# Crystals that contain tellurium compared by formation energies

For 7 crystals that contain tellurium, the formation energies shown below come from calculations with PBE+D3(BJ), run in VASP 6.6.1. No calculation was needed for the mean atomic mass, which the formula determines.

| crystal | mean atomic mass (u) | formation energy (eV/atom) |
|---|---|---|
| Zr2TeSe2S (Cm) | 83.3 | -1.30 |
| Hf4TeSeS6 (Pm) | 92.7 | -1.53 |
| Zr5AsPTe4 (R3m) | 97.5 | -1.12 |
| Re2TeS3 (Imm2) | 99.4 | -0.28 |
| ZrTi2SnTe8 (P2/m) | 110.5 | -0.55 |
| TaInGe2Te8 (Cm) | 121.8 | -0.12 |
| Bi3SbTe6 (C2/m) | 151.4 | -0.20 |

TaInGe2Te8 tops the list for formation energy with -0.12 eV/atom, while Hf4TeSeS6 comes last with -1.53 eV/atom. As a rule, formation energy and mean atomic mass rise together in this table. Zr2TeSe2S and Hf4TeSeS6 go against this tendency. Zr2TeSe2S has the higher formation energy (-1.30 eV/atom against -1.53 eV/atom), yet its mean atomic mass is lower than that of Hf4TeSeS6: 83.3 u compared with 92.7 u. The 3 crystals that contain sulfur have a mean formation energy of -1.04 eV/atom, the others one of -0.50 eV/atom.